## Crystals that contain tellurium: densities

In this experiment 10 crystals that contain tellurium were calculated with PET-MAD-S 1.6+D3(BJ) in UPET, and their densities are set out below. The column of mean atomic mass derives from the formula alone, not from the calculations.

```
crystal     structure  density (g/cm³)  mean atomic mass (u)
BeTe             R-3m             4.86                  68.3
In3TeSeS           Cm             5.28                  97.2
MgAg2SnTe4      I-42m             5.47                 108.6
ZnCd5Te6           R3             5.79                 116.1
GaAgTe2         I-42d             5.95                 108.2
GaInHgTe4         I-4             6.41                 127.9
ZnHgTeSe         Pmm2             6.93                 118.1
Bi2TeSeS         C2/m             7.36                 131.3
Bi2Te2S          R-3m             7.48                 141.0
Hg4TeSe3        P-43m             7.91                 145.9
```

The density ranges from 4.86 g/cm³ for BeTe to 7.91 g/cm³ for Hg4TeSe3. The mean atomic mass and the density broadly go together: crystals whose mean atomic mass is higher mostly have a higher density. The tendency fails for MgAg2SnTe4 relative to GaAgTe2: the mean atomic mass is higher for MgAg2SnTe4 (108.6 u, as against 108.2 u), whereas the density is lower (5.47 g/cm³, as against 5.95 g/cm³). Because the atoms of MgAg2SnTe4 take up more room than those of GaAgTe2, at 32.975 Å³ compared with 30.194 Å³, MgAg2SnTe4 is the less dense of the two in spite of its heavier atoms. Dividing the table by whether the crystals contain mercury gives a mean density of 7.08 g/cm³ for the 3 that do and 6.03 g/cm³ for those that do not.